Crystals that contain strontium: minimum direct gaps

This table contains calculated minimum direct gaps for 8 crystals that contain strontium. Method: PW91. Program: SIESTA. The crystal structures were relaxed beforehand with PBE. Unlike the other quantities, the mean atomic mass requires no calculation beyond the formula.

| crystal | structure | minimum direct gap (eV) | mean atomic mass (u) |
|---|---|---|---|
| SrAl2SnO6 | R32 | 0.7 | 36 |
| Sr2ZrTiO6 | P4/mmm | 2.1 | 41 |
| SrZrO3 | Pnma | 3.7 | 45 |
| Sr2ZrSnO6 | P4/m | 3.5 | 48 |
| Sr2ZrHfO6 | P4/mmm | 3.7 | 54 |
| BaSrHfSnO6 | F-43m | 3.6 | 62 |
| SrIn2S4 | Cccm | 2.3 | 64 |
| SrSnBi2O6 | R32 | 0.7 | 72 |

Among the 4 crystals that contain zirconium, the minimum direct gap averages 3.2 eV. The other crystals average 1.8 eV. A relation between mean atomic mass and minimum direct gap cannot be made out from these values.